Values of lattice parameter c and density of states near the Fermi level in a set of crystals with the rutile structure that contain selenium

Below are PBEsol values of lattice parameter c and density of states near the Fermi level for 6 crystals with the rutile structure that contain selenium, all calculated with VASP.

```
crystal   c (Å)  DOS within 0.2 eV of the Fermi level (states/eV per atom)
OsSe2    3.8711                                                      0.346
GeSe2    3.7670                                                      0.480
MoSe2    3.3017                                                      0.645
PbSe2    4.1969                                                      0.693
VSe2     3.2899                                                      0.861
IrSe2    3.9059                                                      1.098
```

IrSe2 has the highest density of states near the Fermi level (1.098 states/eV per atom) and OsSe2 the lowest density of states near the Fermi level (0.346 states/eV per atom). The values of lattice parameter c scatter without a clear dependence on density of states near the Fermi level.